**Results for crystals that contain lithium: mean nearest-neighbour distance, Debye temperature, elastic constant C33 and entropy at 298 K**

This table holds calculated values of mean nearest-neighbour distance, Debye temperature, elastic constant C33 and entropy at 298 K for 17 crystals that contain lithium. The calculations used PET-OMAD-S and were run in UPET 0.3.1.

| crystal | mean nearest-neighbour distance (Å) | elastic Debye temperature (K) | C33 (GPa) | entropy at 298 K (J/(K·mol of atoms)) |
|---|---|---|---|---|
| LiTaO3 (R3c) | 1.94 | 520.2 | 266.63 | 18.5 |
| LiGaO2 (R-3m) | 2.04 | 614.7 | 218.40 | 16.9 |
| Li3N (P6_3/mmc) | 2.04 | 883.4 | 191.04 | 14.2 |
| LiPt (WC type) | 2.62 | 315.7 | 177.90 | 28.1 |
| Li3As (P6_3/mmc) | 2.53 | 450.4 | 94.59 | 23.6 |
| Li3Ga2 (R-3m) | 2.64 | 388.9 | 88.69 | 27.6 |
| LiYS2 (R-3m) | 2.69 | 370.9 | 76.23 | 28.7 |
| LiAg (I4_1/amd) | 2.77 | 253.0 | 74.66 | 32.1 |
| LiCoSe2 (R-3m) | 2.46 | 307.3 | 72.55 | 30.7 |
| LiYSe2 (R-3m) | 2.80 | 281.4 | 70.07 | 35.3 |
| SrLiP (P6_3/mmc) | 2.74 | 389.9 | 62.63 | 29.8 |
| LiIO3 (P6_3) | 1.93 | 354.6 | 59.20 | 21.6 |
| LiGaSe2 (I-42d) | 2.44 | 230.7 | 52.29 | 33.1 |
| LiYTe2 (R-3m) | 3.00 | 222.7 | 51.69 | 40.4 |
| LiGaTe2 (I-42d) | 2.65 | 169.2 | 40.11 | 38.5 |
| KLiTe (P4/nmm) | 3.06 | 205.7 | 29.29 | 38.6 |
| KLiTe (P6_3/mmc) | 3.02 | 212.3 | 18.75 | 40.1 |

The elastic constant C33 is highest for LiTaO3 at 266.63 GPa and lowest for KLiTe (P6_3/mmc) at 18.75 GPa. In most pairs of crystals, the one with the higher Debye temperature also has the higher elastic constant C33. Compare SrLiP and LiPt: the Debye temperature is 389.9 K for SrLiP and 315.7 K for LiPt, while the elastic constant C33 is 62.63 GPa and 177.90 GPa. Against the tendency, the elastic constant C33 of SrLiP is lower. The comparison of LiIO3 with LiAg gives one more exception. With 354.6 K, the Debye temperature of LiIO3 is higher than the 253.0 K of LiAg, but the elastic constant C33 of LiIO3 is lower, 59.20 GPa against 74.66 GPa.